Results for crystals that contain magnesium: formation energy and mean nearest-neighbour distance

In this table you will find 9 crystals that contain magnesium. I computed their formation energy and mean nearest-neighbour distance with vdW-DF-C09, running SIESTA. The mean atomic mass is taken from the formula, so it is not a calculated result like the rest of the table.

```
crystal    structure  formation energy (eV/atom)  mean nearest-neighbour distance (Å)  mean atomic mass (u)
Y2Mg3Cd5        Amm2                     −0.0764                               2.8165                    81
La2Mg3Cd5       Amm2                     −0.1591                               2.8891                    91
Mg3Sb2         P-3m1                     −0.3838                               2.8950                    63
MgZn2Te3       I-4m2                     −0.4349                               2.6962                    90
MgCdSe2          R3m                     −0.8861                               2.5906                    74
Mg3SiO         Pm-3m                     −1.1314                               2.2874                    23
Mg2SeS            Cm                     −1.4272                               2.5067                    40
MgSn3O4         I4mm                     −1.6722                               2.1074                    56
MgAl2SiO6      P-6m2                     −2.7040                               1.8064                    20
```

Where the mean nearest-neighbour distance is larger, the formation energy is mostly higher as well. Compare Mg3Sb2 and Y2Mg3Cd5. The mean nearest-neighbour distance is 2.8950 Å for Mg3Sb2 and 2.8165 Å for Y2Mg3Cd5, the formation energy −0.3838 eV/atom and −0.0764 eV/atom. Here the crystal with the larger mean nearest-neighbour distance has the lower formation energy, contrary to the trend. The formation energy ranges from −2.7040 eV/atom for MgAl2SiO6 up to −0.0764 eV/atom for Y2Mg3Cd5.